## A comparison of Poisson's ratio and elastic constant C44 across crystals that contain thallium

Here we consider 9 crystals that contain thallium and report their Poisson's ratio and elastic constant C44, which were calculated at the PBEsol level with SIESTA 5.4.2.

```
crystal                     Poisson's ratio  C44 (GPa)
TlAgGeF6 (F-43m)                      0.427          3
TlPb (R-3m)                           0.409          6
LiTlGeF6 (F-43m)                      0.396         15
TlPbBr3 (cubic perovskite)            0.370          1
YTl3 (Cu3Au type)                     0.344         24
NaTlGeF6 (F-43m)                      0.316         13
Li2TlPb (Heusler)                     0.309         23
LaTl3 (Cu3Au type)                    0.307         26
AlTlAsP (R3m)                         0.283         27
```

- A higher Poisson's ratio generally goes along with a lower elastic constant C44 in this set.
- Not every pair follows this pattern. Although TlPb has a higher Poisson's ratio than TlPbBr3, 0.409 versus 0.370, its elastic constant C44 of 6 GPa is higher than that of TlPbBr3, which is 1 GPa.
- The highest Poisson's ratio in the table belongs to TlAgGeF6 (0.427), and the lowest to AlTlAsP (0.283).